Films that contain cobalt, calculated work function and maximum atomic spin moment

Below are work function and maximum atomic spin moment of 17 films that contain cobalt. All values come from PBE calculations in SIESTA. All structures had been relaxed with PBEsol before these calculations.

\begin{tabular}{lrrrr}
\hline
crystal & crystal structure & film & work function (eV) & max. spin moment of an atom (μB) \\
\hline
Co2B(101) & I4/mcm & 4.8 Å & 4.50 & 1.2 \\
Mn2CoNi(110) & P4/mmm & 6.1 Å & 4.41 & 3.5 \\
Co2PtIr(100) & I-4m2 & 3.7 Å & 4.69 & 2.0 \\
Co3Pd(110) & Pmmm & 4.1 Å & 4.85 & 1.9 \\
AlCo(11-20) & WC type & 6.8 Å & 3.96 & 1.2 \\
FeCo2WP2(100) & Pmn2\_1 & 5.4 Å & 4.47 & 1.7 \\
Co3Au(111) & Cu3Au type & 8.4 Å & 4.80 & 1.8 \\
FeCoB(110) & Fmmm & 7.1 Å & 4.22 & 2.9 \\
FeCo2(0001) & P-3m1 & 12.1 Å & 4.85 & 2.5 \\
Co2Ni3Pd(100) & – & 8 Å, Co at the surface & 3.92 & 1.9 \\
Co3W(0001) & P6\_3/mmc & 8.1 Å & 4.79 & 0.6 \\
CoNi2Pd2(110) & I4mm & 7.4 Å & 4.63 & 2.0 \\
CoAg(11-20) & WC type & 4.0 Å & 4.15 & 2.0 \\
CoNiPt(100) & P4/nmm & 6.6 Å & 4.39 & 2.0 \\
Co2Cu(001) & P2/m & 12.1 Å & 4.89 & 1.7 \\
CoNiPdPt(110) & P4mm & 7.5 Å & 4.74 & 2.1 \\
Fe2CoNiB2(110) & Fmm2 & 7.1 Å & 4.30 & 2.8 \\
\hline
\end{tabular}

In this set, the work function does not follow the maximum atomic spin moment in any clear way. The 4 crystals that contain iron have a mean maximum atomic spin moment of 2.5 μB, the others one of 1.8 μB. Of the crystals listed, Mn2CoNi(110) has the largest maximum atomic spin moment (3.5 μB) and Co3W(0001) the smallest maximum atomic spin moment (0.6 μB).